This table collects maximum shift of a host atom and density of states near the Fermi level for 10 point defects in crystals that contain carbon, each calculated with PBEsol in GPAW 26.7.0.

<table>
<tr><th>crystal</th><th>crystal structure</th><th>defect</th><th>max. shift of a host atom (Å)</th><th>DOS within 0.4 eV of the Fermi level (states/eV per atom)</th></tr>
<tr><td>SiGe5C2</td><td>P3m1</td><td>C vacancy (site 2 of 2), cell of 31 atoms</td><td>1.4</td><td>0.20</td></tr>
<tr><td>Ge6SnC</td><td>P3m1</td><td>Ge vacancy (site 6 of 6), cell of 31 atoms</td><td>0.6</td><td>0.15</td></tr>
<tr><td>Ge5C</td><td>I-4m2</td><td>Ge vacancy (site 1 of 3), cell of 29 atoms</td><td>0.5</td><td>0.15</td></tr>
<tr><td>Si2Ge5C</td><td>P3m1</td><td>Ge vacancy (site 3 of 5), cell of 31 atoms</td><td>0.5</td><td>0.19</td></tr>
<tr><td>HfNbC2</td><td>P4/mmm</td><td>B interstitial, cell of 33 atoms</td><td>0.5</td><td>0.28</td></tr>
<tr><td>Si2GeC</td><td>R3m</td><td>C-on-Ge antisite, cell of 28 atoms</td><td>0.4</td><td>0.23</td></tr>
<tr><td>Si5C</td><td>Imm2</td><td>C-on-Si antisite (next to 2 C), cell of 30 atoms</td><td>0.4</td><td>0.11</td></tr>
<tr><td>SiGeC</td><td>Imm2</td><td>C vacancy (next to 2 Ge and 2 Si), cell of 29 atoms</td><td>0.3</td><td>0.20</td></tr>
<tr><td>BAsC2</td><td>Pmm2</td><td>B vacancy, +1% biaxial strain in the (100) plane, cell of 31 atoms</td><td>0.2</td><td>0.11</td></tr>
<tr><td>HfC</td><td>rock salt</td><td>Hf vacancy, cell of 31 atoms</td><td>0.1</td><td>0.25</td></tr>
</table>

The maximum shift of a host atom and the density of states near the Fermi level of these crystals vary independently, as far as the table shows.